**Crystals of space group Pbam that contain germanium: volume per atom, formation energy, lattice parameter c and net spin moment per atom**

The table below lists volume per atom, formation energy, lattice parameter c and net spin moment per atom for 9 crystals of space group Pbam that contain germanium, calculated with PBE in VASP.

| crystal | volume per atom (Å³) | formation energy (eV/atom) | c (Å) | net moment per atom (μB) |
|---|---|---|---|---|
| Mn2Ir5GeP2 | 14.6 | -0.184 | 3.50 | 0.000 |
| Fe2Rh3Ge3 | 13.7 | -0.234 | 4.06 | 0.000 |
| Ta4CoPt6Ge2 | 15.9 | -0.448 | 3.88 | 0.154 |
| FeRh4Ge3 | 14.2 | -0.351 | 3.96 | 0.296 |
| Ca5Fe2Ge2 | 24.7 | -0.148 | 4.18 | 0.521 |
| Fe5Si2Ge | 11.2 | -0.203 | 3.87 | 0.566 |
| Fe5SiGe2 | 11.6 | -0.116 | 3.89 | 0.641 |
| Mn5SiGe2 | 12.4 | -0.130 | 3.80 | 1.238 |
| Mn5Ge2Sn | 14.0 | 0.071 | 3.67 | 1.444 |

The highest formation energy in the table belongs to Mn5Ge2Sn (0.071 eV/atom), the lowest to Ta4CoPt6Ge2 (-0.448 eV/atom). Crystals with a larger net spin moment per atom tend to have a higher formation energy as well, though not in every case.

The tendency does not hold for FeRh4Ge3 and Mn2Ir5GeP2. Although FeRh4Ge3 has the larger net spin moment per atom, 0.296 μB compared with 0.000 μB, its formation energy of -0.351 eV/atom is lower than the -0.184 eV/atom of Mn2Ir5GeP2. Averaged over the 3 crystals that contain manganese, the formation energy is -0.081 eV/atom. For the rest it is -0.250 eV/atom.

The densities are likely slightly too low, since PBE usually gives volumes slightly larger than measured.